For 7 point defects in crystals that contain phosphorus, the table gives the distance to the site's neighbours and change in volume per atom as we calculate them with SevenNet-0, using SevenNet.

| crystal | crystal structure | defect | mean distance to neighbours (Å) | change in volume (%) |
|---|---|---|---|---|
| AlInP2 | R3m | 12.5% Te | 2.69 | 4.5 |
| NbP | I4_1md | Se-doped, cell of 36 atoms | 2.65 | 0.7 |
| TiMnP2 | P-3m1 | 5.56% Se | 2.53 | 0.8 |
| Al4SbAs2P | P-42m | Se-doped, cell of 64 atoms | 2.52 | 0.3 |
| Al3Sb2P | Imm2 | 6.67% Si | 2.51 | -0.4 |
| AlP | I-4m2 | As-doped, −0.8% biaxial strain in the (001) plane, cell of 54 atoms | 2.46 | 0.3 |
| AlGa3P4 | Pmm2 | Si-doped, cell of 32 atoms | 2.30 | -0.8 |

The distance to the site's neighbours ranges from 2.30 Å for Si-doped AlGa3P4 to 2.69 Å for AlInP2 with 12.5% Te. Crystals with a larger change in volume per atom mostly have a larger distance to the site's neighbours as well. TiMnP2 with 5.56% Se and Se-doped NbP go against this tendency: TiMnP2 with 5.56% Se has the larger change in volume per atom (0.8 % against 0.7 %), yet its distance to the site's neighbours is smaller, 2.53 Å against 2.65 Å.